## Iron-doped crystals that contain oxygen: maximum atomic spin moment, distance to the site's neighbours and change in volume per atom

The maximum atomic spin moment, distance to the site's neighbours and change in volume per atom given here for 9 iron-doped crystals that contain oxygen are calculated values (r2SCAN, VASP 6.6.1).

| crystal | crystal structure | defect | max. spin moment of an atom (μB) | mean distance to neighbours (Å) | change in volume (%) |
|---|---|---|---|---|---|
| CoH4Cl2O2 | C2/m | Fe-doped, cell of 36 atoms | 3.629 | 2.06 | 0.36 |
| LiO | P6_3/mmc | Fe-doped, cell of 72 atoms | 3.435 | 2.03 | 0.80 |
| MnRh2O4 | spinel | Fe-doped, cell of 28 atoms | 4.376 | 2.00 | -0.62 |
| MnAl2O4 | spinel | Fe-doped, cell of 28 atoms | 4.445 | 1.98 | -0.52 |
| Sr2MnO4 | I4/mmm | Fe-doped, cell of 28 atoms | 3.349 | 1.93 | 0.82 |
| CaLa2RuO6 | R-3 | Fe-doped, cell of 40 atoms | 1.834 | 1.92 | -1.46 |
| CrO2 | P4_2/mnm | Fe-doped, cell of 24 atoms | 2.248 | 1.89 | -0.82 |
| KAlSiO4 | P6_3 | Fe-doped, cell of 42 atoms | 3.327 | 1.78 | 1.46 |
| SiO2 | P3_221 | Fe-doped, cell of 27 atoms | 3.305 | 1.76 | 2.46 |

With 2.06 Å, the distance to the site's neighbours of Fe-doped CoH4Cl2O2 is the largest in the set. With 1.76 Å, that of Fe-doped SiO2 is the smallest. Crystals with a larger distance to the site's neighbours tend to have a larger maximum atomic spin moment, although not without exception. Fe-doped CoH4Cl2O2 and Fe-doped MnAl2O4 do not follow this trend. Fe-doped CoH4Cl2O2 has the larger distance to the site's neighbours (2.06 Å against 1.98 Å), but its maximum atomic spin moment is smaller (3.629 μB against 4.445 μB). The same deviation occurs for Fe-doped CaLa2RuO6 relative to Fe-doped KAlSiO4. The larger distance to the site's neighbours belongs to Fe-doped CaLa2RuO6 (1.92 Å vs. 1.78 Å), but its maximum atomic spin moment is smaller (1.834 μB vs. 3.327 μB). The distance to the site's neighbours is almost equal for Fe-doped Sr2MnO4 and Fe-doped CaLa2RuO6, at 1.93 Å and 1.92 Å. The maximum atomic spin moment, in contrast, is 3.349 μB for Fe-doped Sr2MnO4 and 1.834 μB for Fe-doped CaLa2RuO6.